Calculated volume per atom, formation energy and density of states near the Fermi level for crystals that contain strontium

For 6 crystals that contain strontium, volume per atom, formation energy and density of states near the Fermi level were calculated with PBEsol using CP2K. The results are given below.

```
crystal	structure	volume per atom (Å³)	formation energy (eV/atom)	DOS within 0.2 eV of the Fermi level (states/eV per atom)
SrCaTa2O6	Imm2	12.565	-3.014	0.25
SrMoO3	cubic perovskite	12.571	-2.510	0.35
SrMgNb2O6	P4/mmm	12.920	-2.573	0.32
SrCu2Si2	I4/mmm	16.993	-0.391	0.31
SrRh2P2	I4/mmm	18.107	-0.868	0.48
SrAlSi	P-6m2	24.437	-0.398	0.38
```

On the whole, volume per atom follows density of states near the Fermi level. Entries with a higher density of states near the Fermi level mostly show a larger volume per atom. The tendency does not hold for SrMoO3 compared with SrCu2Si2. Although the density of states near the Fermi level of SrMoO3 is higher (0.35 states/eV per atom against 0.31 states/eV per atom), its volume per atom, 12.571 Å³, is smaller than the 16.993 Å³ of SrCu2Si2. Splitting the table into the 3 crystals that contain oxygen and the remainder gives mean densities of states near the Fermi level of 0.31 states/eV per atom and 0.39 states/eV per atom, respectively. The largest value of density of states near the Fermi level is found for SrRh2P2, the smallest for SrCaTa2O6. The two values are 0.48 states/eV per atom and 0.25 states/eV per atom.